## Net spin moments per atom for a set of crystals that contain chromium

This table lists the net spin moments per atom of 9 crystals that contain chromium, which I calculated with TPSS in VASP 6.6.1. The structures used here had already been relaxed with PBEsol. Note on the mean atomic mass: it is derived from the formula, not from the calculations.

| crystal | structure | net moment per atom (μB) | mean atomic mass (u) |
|---|---|---|---|
| MnCr2O4 | spinel | 1.6 | 31.85 |
| Cr4CN3 | Cmmm | 0.9 | 32.75 |
| MnCrP8 | C2 | 0.1 | 35.47 |
| CrFe4SiB2 | I4/mcm | 0.8 | 40.64 |
| MnCrFe8Si2B4 | I4/m | 0.9 | 40.82 |
| CrRhS2O2 | Cmmm | 0.3 | 41.84 |
| CrCuS2 | R-3m | 0.0 | 44.92 |
| CrPdO2 | C2/m | 0.0 | 47.60 |
| Zr3HfCr2N6 | P-62m | 0.3 | 53.35 |

Most crystals with a higher mean atomic mass come out with a smaller net spin moment per atom. Against this tendency, the net spin moment per atom of MnCrFe8Si2B4 (0.9 μB) is larger than that of MnCrP8 (0.1 μB), although MnCrFe8Si2B4 has a higher mean atomic mass (40.82 u against 35.47 u). Of the crystals in the table, 3 contain manganese. Their mean net spin moment per atom is 0.9 μB, while the others average 0.4 μB.